# Mean nearest-neighbour distance, lattice parameter c and band gap of crystals of space group P-3m1 from calculation

The mean nearest-neighbour distance, lattice parameter c and band gap shown in the table for 9 crystals of space group P-3m1 are not measured but computed, using LDA+U as implemented in VASP. Unlike the other columns, the mean atomic mass is not computed from the calculations. It is fixed by the formula alone.

| crystal | mean nearest-neighbour distance (Å) | c (Å) | band gap (eV) | mean atomic mass (u) |
|---|---|---|---|---|
| LiTiTe2 | 2.8161 | 6.6919 | 0.000 | 77.50 |
| LiTiSe2 | 2.5930 | 6.3598 | 0.000 | 53.19 |
| LiTiS2 | 2.4679 | 6.0910 | 0.000 | 29.73 |
| In2O3 | 2.1433 | 5.9524 | 0.800 | 55.53 |
| La2O3 | 2.4027 | 5.9496 | 3.726 | 65.16 |
| Gd2O3 | 2.2878 | 5.7738 | 3.747 | 72.50 |
| Y2O3 | 2.2409 | 5.7069 | 4.122 | 45.16 |
| Sc2O3 | 2.0793 | 5.4668 | 3.410 | 27.58 |
| LiTiO2 | 2.0678 | 5.1287 | 0.000 | 21.70 |

The two ends of the table in mean nearest-neighbour distance are LiTiTe2, with 2.8161 Å, and LiTiO2, with 2.0678 Å, the former having the largest mean nearest-neighbour distance and the latter the smallest mean nearest-neighbour distance. On the whole, the lattice parameter c and the mean nearest-neighbour distance rise together: where the lattice parameter c is larger, the mean nearest-neighbour distance is mostly larger too, with some exceptions. In2O3 and Gd2O3 run against this tendency. In2O3 has the larger lattice parameter c (5.9524 Å against 5.7738 Å), while its mean nearest-neighbour distance of 2.1433 Å is smaller than the 2.2878 Å of Gd2O3.